Density and lattice parameter a of crystals of space group P6/mmm that contain nickel

I calculated the density and lattice parameter a of 6 crystals of space group P6/mmm that contain nickel with CHGNet 0.3.0, using the chgnet package, and the table lists the results.

| crystal | density (g/cm³) | a (Å) |
|---|---|---|
| LaNi2 | 7.52 | 4.1257 |
| ScNi5 | 7.33 | 4.7258 |
| CaNi5 | 6.78 | 4.8945 |
| BaZrNi10 | 8.11 | 4.9383 |
| Y3Ni13B2 | 7.56 | 4.9526 |
| LaNi5 | 8.43 | 4.9794 |

The largest lattice parameter a in the table belongs to LaNi5 (4.9794 Å), the smallest to LaNi2 (4.1257 Å). On the whole, the lattice parameter a is larger where the density is higher. The tendency does not hold for LaNi2 and CaNi5: with 7.52 g/cm³ the density of LaNi2 is higher than the 6.78 g/cm³ of CaNi5, while the lattice parameter a of LaNi2, 4.1257 Å, is smaller than that of CaNi5, 4.8945 Å. Compare LaNi2 and Y3Ni13B2: similar density, 7.52 g/cm³ and 7.56 g/cm³, but distinctly different lattice parameter a, 4.1257 Å and 4.9526 Å.